Calculated Debye temperature and formation energy for crystals that contain nitrogen

For 18 crystals that contain nitrogen, the table gives the Debye temperature and formation energy as calculated in UPET at the PET-MAD-S 1.6 level.

| crystal | elastic Debye temperature (K) | formation energy (eV/atom) |
|---|---|---|
| ScInN2 (Pna2_1) | 411 | -1.0215 |
| Ti3CN2 (C2/m) | 877 | -1.7160 |
| HfNbN2 (Ama2) | 596 | -1.6468 |
| TaWMoN3 (Amm2) | 488 | -0.6539 |
| Zn2InN (Cmcm) | 236 | 0.0842 |
| Nb4CN3 (Cmmm) | 573 | -1.0837 |
| YScInN3 (P3m1) | 580 | -1.3710 |
| Ta6CN5 (P2/m) | 373 | -0.9909 |
| TiNbCN (P4/mmm) | 749 | -1.2732 |
| HfTiNb2N4 (P2/m) | 542 | -1.5552 |
| GaN (zinc blende) | 624 | -0.6740 |
| Ga2PN (Pmc2_1) | 496 | -0.4129 |
| Ti2NbN3 (I4/mmm) | 673 | -1.7032 |
| La3AlN (Pm-3m) | 305 | -0.9134 |
| Hf3CuN4 (Pm-3m) | 524 | -1.4676 |
| Ta2VN3 (R32) | 636 | -1.3682 |
| ScAlBiN3 (P3m1) | 496 | -0.7487 |
| ZrHfTi6N8 (P2/m) | 710 | -1.9545 |

Crystals with a higher formation energy mostly have a lower Debye temperature. The tendency does not hold for TiNbCN and HfNbN2. Although TiNbCN has a higher formation energy (-1.2732 eV/atom against -1.6468 eV/atom), its Debye temperature of 749 K is higher than the 596 K of HfNbN2. The Debye temperature is highest for Ti3CN2, at 877 K, and lowest for Zn2InN, at 236 K. The calculations do not tell us if every crystal here can be made. Some of them have not been made and exist only on paper.